### Table of minimum direct gaps for crystals of space group Pmn2_1 that contain oxygen

Here we look at 13 crystals of space group Pmn2_1 that contain oxygen. Their minimum direct gaps were calculated in CP2K 2026.2 with PBE, and the table below shows the results. The crystal structures used here had been relaxed beforehand with PBEsol. Keep in mind that the mean atomic mass needs no calculation at all: the formula alone determines it.

| crystal | mean atomic mass (u) | minimum direct gap (eV) |
|---|---|---|
| RuSO | 49.7 | 1.42 |
| RbNaLi2O2 | 25.7 | 1.70 |
| HfSiO4 | 45.1 | 3.03 |
| ZrSiO4 | 30.6 | 2.54 |
| SiPbO4 | 49.9 | 0.34 |
| HfWO5 | 63.2 | 1.09 |
| TaNbO5 | 50.6 | 2.83 |
| OsSnO | 108.3 | 0.30 |
| InHO2 | 37.0 | 2.03 |
| HfTiO4 | 48.4 | 3.48 |
| WSnO5 | 54.6 | 0.97 |
| ZrTiO4 | 33.8 | 3.39 |
| Li3VO4 | 17.0 | 4.09 |

- The minimum direct gap ranges from 0.30 eV for OsSnO up to 4.09 eV for Li3VO4.
- As a rule, though not without exceptions, the crystals whose mean atomic mass is higher are those whose minimum direct gap is smaller.
- Not every pair follows the trend. Compare HfTiO4 and RbNaLi2O2: the mean atomic mass is 48.4 u for HfTiO4 and 25.7 u for RbNaLi2O2, while the minimum direct gap is 3.48 eV and 1.70 eV, so here the minimum direct gap is larger for the crystal whose mean atomic mass is higher.
- SiPbO4 and TaNbO5 have nearly equal mean atomic masses, 49.9 u and 50.6 u, yet quite different minimum direct gaps, 0.34 eV and 2.83 eV.